# How crystals that contain zinc compare: band gap, density and volume per atom

VASP was used to compute the band gap, density and volume per atom of 13 crystals that contain zinc with r2SCAN. The table collects the results. Unlike the other values, the mean atomic mass is fixed by the formula alone.

| crystal | structure | band gap (eV) | mean atomic mass (u) | density (g/cm³) | volume per atom (Å³) |
|---|---|---|---|---|---|
| MgZn3Si2Ge2O12 | P1 | 3.538 | 31 | 4.5 | 11.2 |
| ZnS | R3m | 2.748 | 49 | 4.1 | 19.6 |
| Zn5Se2S3 | R3m | 2.042 | 58 | 4.6 | 20.8 |
| Zn4CdSe4S | Imm2 | 1.753 | 72 | 5.2 | 23.2 |
| ZnSiAsP | Cc | 1.431 | 50 | 4.1 | 20.1 |
| ZnCdTe2 | I-42d | 1.419 | 108 | 5.7 | 31.7 |
| Zn3CdTeSe3 | R3m | 1.315 | 84 | 5.5 | 25.6 |
| Zn5Te3Se2 | R3m | 1.043 | 87 | 5.5 | 26.2 |
| ZnHg2S3 | I-4m2 | 0.464 | 94 | 6.6 | 23.7 |
| ZnPb5Te6 | C2/m | 0.284 | 156 | 7.8 | 33.1 |
| ZnAuAs | half-Heusler | 0.000 | 112 | 9.6 | 19.4 |
| ZnSn2S3 | P-3m1 | 0.000 | 66 | 5.1 | 21.6 |
| Ca2ZnTe3 | P6_322 | 0.000 | 88 | 4.9 | 30.1 |

The volume per atom and the mean atomic mass tend to rise together. Where the volume per atom is larger, the mean atomic mass is usually higher too. Zn4CdSe4S and ZnAuAs go against the trend. The volume per atom is 23.2 Å³ for Zn4CdSe4S and 19.4 Å³ for ZnAuAs. But the mean atomic mass is 72 u for Zn4CdSe4S and 112 u for ZnAuAs, so it is lower for Zn4CdSe4S.

5 crystals in the table contain tellurium. Their mean volume per atom is 29.3 Å³. For the rest, it is 19.9 Å³. ZnPb5Te6 has the largest volume per atom in the table, at 33.1 Å³. MgZn3Si2Ge2O12 has the smallest, at 11.2 Å³. By volume per atom, ZnS and ZnAuAs are almost twins, at 19.6 Å³ and 19.4 Å³. By mean atomic mass they are not. It is 49 u for ZnS and 112 u for ZnAuAs.